Each row holds one of 9 films with (11-20) faces, with its ionisation energy, electron affinity and minimum direct gap as calculated by vdW-DF-cx in SIESTA 5.4.2. All structures use geometries that PBE relaxed beforehand.

```json
[
  {"crystal": "ZnBe3Te2S2(11-20)", "crystal structure": "R3m", "film": "3.8 Å", "ionisation energy (eV)": 6.1, "electron affinity (eV)": 2.8, "minimum direct gap (eV)": 3.3},
  {"crystal": "AlBN2(11-20)", "crystal structure": "P3m1", "film": "5.7 Å", "ionisation energy (eV)": 5.4, "electron affinity (eV)": 3.0, "minimum direct gap (eV)": 2.5},
  {"crystal": "AlN(11-20)", "crystal structure": "wurtzite", "film": "6.3 Å", "ionisation energy (eV)": 5.9, "electron affinity (eV)": 3.1, "minimum direct gap (eV)": 2.8},
  {"crystal": "Zn2CdHgS4(11-20)", "crystal structure": "P3m1", "film": "6.0 Å", "ionisation energy (eV)": 5.9, "electron affinity (eV)": 3.8, "minimum direct gap (eV)": 2.2},
  {"crystal": "Al4SiC2(11-20)", "crystal structure": "R-3m", "film": "7.1 Å", "ionisation energy (eV)": 4.1, "electron affinity (eV)": 3.8, "minimum direct gap (eV)": 0.6},
  {"crystal": "CdHgSeS(11-20)", "crystal structure": "P3m1", "film": "4.3 Å", "ionisation energy (eV)": 5.9, "electron affinity (eV)": 3.8, "minimum direct gap (eV)": 2.1},
  {"crystal": "InCuO2(11-20)", "crystal structure": "R-3m", "film": "5.0 Å", "ionisation energy (eV)": 4.7, "electron affinity (eV)": 4.4, "minimum direct gap (eV)": 0.3},
  {"crystal": "Ga2InAs3(11-20)", "crystal structure": "P3m1", "film": "6.3 Å", "ionisation energy (eV)": 5.0, "electron affinity (eV)": 4.5, "minimum direct gap (eV)": 0.8},
  {"crystal": "Ga3AsP2(11-20)", "crystal structure": "P3m1", "film": "5.9 Å", "ionisation energy (eV)": 5.2, "electron affinity (eV)": 4.8, "minimum direct gap (eV)": 0.7}
]
```

InCuO2(11-20) shows the smallest minimum direct gap (0.3 eV), while ZnBe3Te2S2(11-20) shows the largest (3.3 eV). In most cases, a crystal whose ionisation energy is higher also has a larger minimum direct gap. CdHgSeS(11-20) breaks the pattern relative to AlBN2(11-20). Its ionisation energy is higher (5.9 eV against 5.4 eV), while its minimum direct gap is smaller (2.1 eV against 2.5 eV). Averaged over the 3 crystals that contain sulfur, the minimum direct gap comes to 2.5 eV. The other crystals give a mean of 1.3 eV.